The 10 crystals that contain arsenic in the table below are compared by their mean nearest-neighbour distance, density of states near the Fermi level and density, which were computed with CP2K at the PBE+D4 level. The mean atomic mass in the table is not a result of the calculations, since it follows directly from the chemical formula.

| crystal | structure | mean nearest-neighbour distance (Å) | DOS within 0.2 eV of the Fermi level (states/eV per atom) | mean atomic mass (u) | density (g/cm³) |
|---|---|---|---|---|---|
| Al2B2AsN3 | R3m | 1.747 | 0.099 | 24.1 | 3.9 |
| Al3AsN2 | Imm2 | 1.987 | 0.141 | 30.6 | 3.8 |
| Ga3AsN2 | Imm2 | 2.041 | 0.049 | 52.0 | 5.9 |
| In3AsN2 | Imm2 | 2.258 | 0.095 | 74.6 | 6.4 |
| Ga4As3N | P3m1 | 2.272 | 0.085 | 64.7 | 5.4 |
| InBSbAs | Pmm2 | 2.287 | 0.468 | 80.6 | 5.8 |
| Li2CuAs | Heusler | 2.570 | 0.305 | 38.1 | 4.8 |
| CaLiAlAs2 | Pmmm | 2.648 | 0.450 | 44.8 | 2.9 |
| Li2AuAsTe4 | P-42m | 2.661 | 0.431 | 99.5 | 5.6 |
| GaInAs2 | R-3m | 2.713 | 0.548 | 83.6 | 6.7 |

In most cases, the crystals with a larger mean nearest-neighbour distance are also the ones whose density of states near the Fermi level is higher, so the two properties tend to rise together. Not all crystals fit this pattern, as the case of Ga4As3N and Al3AsN2 shows: the mean nearest-neighbour distance of Ga4As3N is larger (2.272 Å against 1.987 Å), while its density of states near the Fermi level is lower (0.085 states/eV per atom against 0.141 states/eV per atom). The crystals Ga3AsN2 and Al2B2AsN3 break the pattern as well, since Ga3AsN2 combines the larger mean nearest-neighbour distance of the two (2.041 Å vs. 1.747 Å) with a lower density of states near the Fermi level (0.049 states/eV per atom vs. 0.099 states/eV per atom). The mean nearest-neighbour distance ranges from 1.747 Å for Al2B2AsN3, which has the smallest mean nearest-neighbour distance, up to 2.713 Å for GaInAs2, which has the largest mean nearest-neighbour distance.